## Density and volume per atom of crystals of space group Im-3

The density and volume per atom given here for 10 crystals of space group Im-3 were obtained by calculation, using r2SCAN as implemented in VASP. The column with the mean atomic mass is derived from the formula of each crystal rather than calculated.

| crystal | density (g/cm³) | mean atomic mass (u) | volume per atom (Å³) |
|---|---|---|---|
| IrSb3 | 9.13 | 139.4 | 25.4 |
| RhSb3 | 7.71 | 117.0 | 25.2 |
| LaRu4Sb12 | 8.18 | 117.9 | 23.9 |
| NaNi4Sb12 | 7.24 | 101.1 | 23.2 |
| CoSb3 | 7.60 | 106.1 | 23.2 |
| NaFe4Sb12 | 7.33 | 100.4 | 22.7 |
| LaOs4As12 | 9.46 | 105.8 | 18.6 |
| MnAl12 | 3.09 | 29.1 | 15.6 |
| LaRu4P12 | 5.76 | 53.8 | 15.5 |
| Ti4Cu3O12 | 4.85 | 30.2 | 10.3 |

The volume per atom ranges from 10.3 Å³ for Ti4Cu3O12 to 25.4 Å³ for IrSb3. As a general tendency, the volume per atom is larger where the mean atomic mass is higher. Compare LaRu4Sb12 with RhSb3. Although LaRu4Sb12 has the higher mean atomic mass (117.9 u, against 117.0 u for RhSb3), its volume per atom of 23.9 Å³ is smaller than the 25.2 Å³ of RhSb3. The series CoSb3 23.2 Å³, RhSb3 25.2 Å³, IrSb3 25.4 Å³ replaces one element by the next heavier member of its group each time. The volume per atom increases at each step.